### Point defects in crystals that contain aluminium: calculated distance to the site's neighbours and change in volume per atom

We calculate the distance to the site's neighbours and change in volume per atom of 9 point defects in crystals that contain aluminium with SevenNet-0, using SevenNet 0.13.0, and collect the results in the table below.

<table>
<tr><th>crystal</th><th>crystal structure</th><th>defect</th><th>mean distance to neighbours (Å)</th><th>change in volume (%)</th></tr>
<tr><td>VAl3</td><td>I4/mmm</td><td>20% Cr</td><td>2.735</td><td>-0.8</td></tr>
<tr><td>AlCuSi2O6</td><td>C2/c</td><td>Ge-doped, cell of 40 atoms</td><td>1.792</td><td>0.1</td></tr>
<tr><td>ScAlIn2N4</td><td>P2/m</td><td>Cd-doped, −1% biaxial strain in the (001) plane, cell of 32 atoms</td><td>2.350</td><td>0.2</td></tr>
<tr><td>AlHO2</td><td>Pa-3</td><td>N-doped, cell of 32 atoms</td><td>1.049</td><td>0.5</td></tr>
<tr><td>Al</td><td>hcp</td><td>Mg-doped, cell of 48 atoms</td><td>2.905</td><td>0.7</td></tr>
<tr><td>LaAlO3</td><td>I4/mcm</td><td>12.5% Ba</td><td>2.792</td><td>1.3</td></tr>
<tr><td>Hf8Al3Ge</td><td>P422</td><td>In-doped, cell of 24 atoms</td><td>2.908</td><td>1.5</td></tr>
<tr><td>Al5GaAs3P3</td><td>Cm</td><td>Sb-doped, cell of 24 atoms</td><td>2.620</td><td>1.6</td></tr>
<tr><td>Sc5AlN6</td><td>C2/m</td><td>C-doped, cell of 24 atoms</td><td>2.254</td><td>1.6</td></tr>
</table>

The change in volume per atom goes up and down with no clear dependence on the distance to the site's neighbours. The mean distance to the site's neighbours is 1.878 Å for the 3 crystals that contain oxygen and 2.629 Å for the rest.